Crystals that contain yttrium: calculated effective electron mass and band gap

For 9 crystals that contain yttrium, the effective electron mass and band gap were determined by calculation. The method was revPBE and the code was SIESTA 5.4.2. The geometries used here were obtained from earlier relaxations with PBEsol.

```
crystal            electron mass (mₑ)  band gap (eV)
NaYGe2O6 (P4/mmm)               0.211          0.959
YSc2AlN4 (I-4m2)                0.228          0.412
YSc3InN5 (Cmmm)                 0.302          0.364
LaY2H6F3 (R-3m)                 0.312          1.833
Y2Sc2GaN5 (Cm)                  0.329          0.712
La2YH6F3 (R-3m)                 0.447          2.203
YScInN3 (P3m1)                  0.462          1.188
LaYGa2O6 (P4/mmm)               0.548          3.110
Y2AgAuO4 (P-6m2)                0.736          2.527
```

The largest effective electron mass in the table belongs to Y2AgAuO4 (0.736 mₑ), and the smallest to NaYGe2O6 (0.211 mₑ). In broad terms, the effective electron mass tends to be larger where the band gap is larger. Comparing NaYGe2O6 with YSc3InN5 illustrates a departure from the trend. With a band gap of 0.959 eV against 0.364 eV, NaYGe2O6 might be expected to follow the pattern, yet its effective electron mass of 0.211 mₑ is smaller than the 0.302 mₑ found for YSc3InN5. Among the 3 crystals that contain oxygen, the mean effective electron mass is 0.498 mₑ. The remaining crystals have a mean of 0.347 mₑ.

It should be borne in mind that such calculations cannot show whether every crystal considered here can be made, and some are purely hypothetical.